This exercise uses 16 films with (11-20) faces. Their ionisation energy, band gap and electron affinity come from calculations with PBE in VASP. Before these calculations, the structures had been relaxed with PBEsol.

```
crystal            crystal structure                    film  ionisation energy (eV)  band gap (eV)  electron affinity (eV)
ScAlInN3(11-20)                 P3m1                   9.4 Å                    4.17          0.384                   3.786
InN(11-20)                  wurtzite                   5.3 Å                    5.19          0.417                   4.770
Al2B3As5(11-20)                  R3m                   7.2 Å                    5.07          0.590                   4.482
WO3(11-20)                    P6/mmm                   8.6 Å                    6.81          0.691                   6.123
HgSe(11-20)                 wurtzite                   8.7 Å                    5.41          0.767                   4.638
AgBiS2(11-20)                   R-3m                   8.0 Å                    4.65          0.826                   3.825
Al2GaInP4(11-20)                 R3m                   9.8 Å                    5.48          1.032                   4.444
AlBP2(11-20)                    P3m1                   7.0 Å                    5.23          1.156                   4.071
Ge2SnS3(11-20)                  P3m1                   3.8 Å                    4.88          1.163                   3.716
Cd2HgTe2Se(11-20)               P3m1                   6.7 Å                    5.19          1.195                   3.994
Al2CS(11-20)                    P3m1                   8.6 Å                    4.70          1.359                   3.337
ZnSiP2(11-20)                   P3m1                   3.7 Å                    5.75          1.576                   4.173
Cd2SeS(11-20)                   P3m1                  10.5 Å                    5.84          1.589                   4.255
ScGaN2(11-20)                    R3m                   9.9 Å                    4.20          1.669                   2.531
La2O3(11-20)                   P-3m1                   5.9 Å                    3.66          2.340                   1.324
Al2B3SbN6(11-20)                   –  8 Å, Sb at the surface                    5.12          2.561                   2.555
```

Crystals with a higher ionisation energy mostly have a larger electron affinity as well. The trend has exceptions. One is ZnSiP2(11-20). Its ionisation energy is 5.75 eV, above the 5.19 eV of InN(11-20). But its electron affinity, 4.173 eV, is smaller than the 4.770 eV of InN(11-20). Al2B3As5(11-20) and Al2B3SbN6(11-20) are almost alike in ionisation energy, with 5.07 eV and 5.12 eV. In electron affinity they are clearly apart, with 4.482 eV and 2.555 eV. Of all the crystals, WO3(11-20) has the largest electron affinity. It is 6.123 eV. At the other end stands La2O3(11-20), with 1.324 eV.